**Table of mean nearest-neighbour distance, electron affinity, band gap and surface energy for films that contain oxygen**

The unnamed code was used with PBEsol to calculate the mean nearest-neighbour distance, electron affinity, band gap and surface energy of the 13 films that contain oxygen tabulated below.

| crystal | crystal structure | film | mean nearest-neighbour distance (Å) | electron affinity (eV) | band gap (eV) | surface energy (J/m²) |
|---|---|---|---|---|---|---|
| Ba3Lu2O6(101) | I4/mmm | 4.2 Å | 2.22 | 1.506 | 2.60 | 0.68 |
| Y2O3(100) | C2/m | 18.2 Å | 2.21 | 1.556 | 3.68 | 1.22 |
| SrHfO3(001) | Pnma | 11.5 Å | 2.10 | 2.036 | 3.79 | 1.32 |
| MgNiO3(0001) | R-3 | 4.5 Å | 1.87 | 3.022 | 1.30 | 1.07 |
| PbSO3(010) | P2_1/m | 8.0 Å | 1.74 | 3.468 | 2.52 | 0.43 |
| LiGeBO4(100) | I-4 | 11.3 Å | 1.57 | 3.694 | 3.52 | 1.50 |
| ZrO2(100) | Pca2_1 | 13.1 Å | 2.02 | 3.702 | 3.58 | 1.45 |
| Pb3O4(100) | Pbam | 10.2 Å | 2.22 | 4.816 | 1.30 | 0.30 |
| TiO2(001) | I4_1/amd | 21.5 Å | 1.93 | 4.841 | 1.39 | 1.19 |
| SiO2(10-10) | P3_121 | 5.7 Å | 1.59 | 5.168 | 3.45 | 1.99 |
| NiWO4(001) | P2/c | 9.8 Å | 1.85 | 5.935 | 0.36 | 1.32 |
| V2CuO6(100) | P-1 | 10.4 Å | 1.71 | 6.264 | 0.43 | 0.42 |
| TiGeO4(010) | Cmmm | 9.6 Å | 1.88 | 6.693 | 0.77 | 1.14 |

Crystals with a larger band gap generally have a smaller electron affinity, although the pattern is not without exceptions. One counter-example is SiO2(10-10), whose band gap of 3.45 eV is larger than the 1.30 eV of MgNiO3(0001). Even so, its electron affinity is larger, at 5.168 eV compared with 3.022 eV. The values of band gap span from 0.36 eV (NiWO4(001)) up to 3.79 eV (SrHfO3(001)).